## Crystals that contain germanium: calculated mean nearest-neighbour distance and density of states near the Fermi level

The following table summarises the mean nearest-neighbour distance and density of states near the Fermi level of 14 crystals that contain germanium, each calculated with PBE as implemented in GPAW.

<table>
<tr><th>crystal</th><th>structure</th><th>mean nearest-neighbour distance (Å)</th><th>DOS within 0.2 eV of the Fermi level (states/eV per atom)</th></tr>
<tr><td>Hf3GeSn2</td><td>P-6m2</td><td>2.847</td><td>0.457</td></tr>
<tr><td>NaCdAu2Ge2</td><td>Imm2</td><td>2.748</td><td>0.268</td></tr>
<tr><td>TaWSi2Ge2</td><td>P4/mmm</td><td>2.670</td><td>0.261</td></tr>
<tr><td>ZrTiSiGe</td><td>Pmm2</td><td>2.650</td><td>0.434</td></tr>
<tr><td>HfTiSiGe</td><td>Pmm2</td><td>2.647</td><td>0.516</td></tr>
<tr><td>TiGe2</td><td>Fddd</td><td>2.640</td><td>0.371</td></tr>
<tr><td>ScFeGe</td><td>P-62m</td><td>2.583</td><td>1.015</td></tr>
<tr><td>Ge7Sn</td><td>Cm</td><td>2.514</td><td>0.042</td></tr>
<tr><td>PdMoGe</td><td>P-62m</td><td>2.512</td><td>0.876</td></tr>
<tr><td>Cu2Ge</td><td>P4/nmm</td><td>2.496</td><td>0.370</td></tr>
<tr><td>PdPt5SiGe2</td><td>Pm</td><td>2.493</td><td>0.233</td></tr>
<tr><td>Pt3IrSi2Ge2</td><td>Pm</td><td>2.449</td><td>0.279</td></tr>
<tr><td>Si6GePb</td><td>P3m1</td><td>2.419</td><td>0.145</td></tr>
<tr><td>HfGeSnC</td><td>P3m1</td><td>2.276</td><td>0.498</td></tr>
</table>

In this table, the density of states near the Fermi level and the mean nearest-neighbour distance show no clear relation to each other.